For 9 crystals that contain bromine, the elastic constant C13, Poisson's ratio and electronic permittivity were computed with PBEsol using the unnamed plane-wave code, and the results are collected in the following table.

| crystal | structure | C13 (GPa) | Poisson's ratio | electronic relative permittivity |
|---|---|---|---|---|
| Ca2AuBrO2 | R-3m | 37.32 | 0.337 | 4.4 |
| Pb5Br8Cl2 | P4/n | 22.84 | 0.323 | 6.3 |
| MgSn2Br6 | P-31m | 28.20 | 0.352 | 5.5 |
| Ca5Br8Cl2 | P4/n | 18.86 | 0.288 | 3.8 |
| Ba5Br8Cl2 | P4/n | 18.56 | 0.300 | 3.5 |
| MgPb2Br6 | P-31m | 27.69 | 0.344 | 5.0 |
| Li6BrClO2 | P4/mmm | 32.91 | 0.204 | 3.5 |
| Rb2IBrO6 | R3m | 12.36 | 0.223 | 3.3 |
| K2Na3Br5 | I4/mmm | 6.80 | 0.271 | 2.8 |

When the crystals are compared in pairs, the one with the higher electronic permittivity usually also has the higher Poisson's ratio. A counterexample is Pb5Br8Cl2, whose electronic permittivity (6.3) is higher than that of MgPb2Br6 (5.0) but whose Poisson's ratio (0.323) is lower than the value for MgPb2Br6 (0.344).